For 15 crystals of three elements, the band gaps given here come from HSE06 calculations run in VASP. The geometries were relaxed with r2SCAN prior to these calculations. Values of mean atomic mass come from the chemical formula rather than from the calculations.

```json
[
  {"crystal": "TaRuSb (half-Heusler)", "mean atomic mass (u)": 134.59, "band gap (eV)": 1.32},
  {"crystal": "CuRh2Te4 (spinel)", "mean atomic mass (u)": 111.40, "band gap (eV)": 0.00},
  {"crystal": "Al3InSb4 (Amm2)", "mean atomic mass (u)": 85.35, "band gap (eV)": 1.46},
  {"crystal": "In3AsP2 (Imm2)", "mean atomic mass (u)": 80.22, "band gap (eV)": 1.01},
  {"crystal": "TaCrN2 (P4/mmm)", "mean atomic mass (u)": 65.24, "band gap (eV)": 0.00},
  {"crystal": "Ni2PtSi4 (R-3m)", "mean atomic mass (u)": 60.69, "band gap (eV)": 0.00},
  {"crystal": "Ga7As3P4 (R3m)", "mean atomic mass (u)": 59.77, "band gap (eV)": 1.84},
  {"crystal": "ScIn5N6 (P-4m2)", "mean atomic mass (u)": 58.59, "band gap (eV)": 1.03},
  {"crystal": "Si3Sn3P8 (Pm)", "mean atomic mass (u)": 49.16, "band gap (eV)": 0.00},
  {"crystal": "Zr3VN4 (Pm-3m)", "mean atomic mass (u)": 47.58, "band gap (eV)": 0.00},
  {"crystal": "LaScO3 (P3m1)", "mean atomic mass (u)": 46.37, "band gap (eV)": 5.16},
  {"crystal": "Al4CuRu (C2/m)", "mean atomic mass (u)": 45.42, "band gap (eV)": 0.00},
  {"crystal": "AlSbO3 (R3m)", "mean atomic mass (u)": 39.35, "band gap (eV)": 4.28},
  {"crystal": "Cr4BC (I422)", "mean atomic mass (u)": 38.47, "band gap (eV)": 0.00},
  {"crystal": "CaSiN2 (I-42d)", "mean atomic mass (u)": 24.04, "band gap (eV)": 5.40}
]
```

The mean atomic mass and the band gap show no clear relation in this table.